Using CP2K with LDA, ionisation energy, electron affinity and minimum direct gap were computed for 9 films with (11-20) faces, and these values make up the table below. Structural relaxation was not part of these runs: it had been done before with HSE06.

```
crystal             crystal structure    film  ionisation energy (eV)  electron affinity (eV)  minimum direct gap (eV)
Y2ZnNiO6(11-20)                   R-3  10.9 Å                     6.5                    5.99                     0.50
SnPb3O6(11-20)                    R-3  11.9 Å                     5.5                    4.57                     0.89
Al2Ga3SbP4(11-20)                 R3m   7.9 Å                     5.3                    4.33                     1.23
Ga4InP5(11-20)                    R3m   7.8 Å                     5.5                    4.28                     1.59
Mg2ZnCdO4(11-20)                 P3m1   5.0 Å                     5.7                    4.21                     1.53
Zn2Cd3Te3S2(11-20)                R3m   8.5 Å                     5.6                    4.13                     1.46
InBiO3(11-20)                     R3c   8.8 Å                     6.5                    4.13                     2.44
Zn3HgS4(11-20)                   P3m1   3.9 Å                     6.1                    3.74                     2.39
ZrZnN2(11-20)                    P3m1   8.2 Å                     4.7                    2.63                     2.17
```

If the rows are compared pairwise, the one with the larger minimum direct gap usually has the smaller electron affinity. Ga4InP5(11-20) runs against this trend. Its minimum direct gap is larger than that of Zn2Cd3Te3S2(11-20) (1.59 eV against 1.46 eV), yet its electron affinity is larger (4.28 eV against 4.13 eV).

Likewise, compare InBiO3(11-20) with ZrZnN2(11-20). The minimum direct gap of InBiO3(11-20) is larger (2.44 eV versus 2.17 eV), and still its electron affinity of 4.13 eV is larger than that of ZrZnN2(11-20), which is 2.63 eV. Reading down the column, InBiO3(11-20) has the largest minimum direct gap, 2.44 eV, and Y2ZnNiO6(11-20) the smallest, 0.50 eV.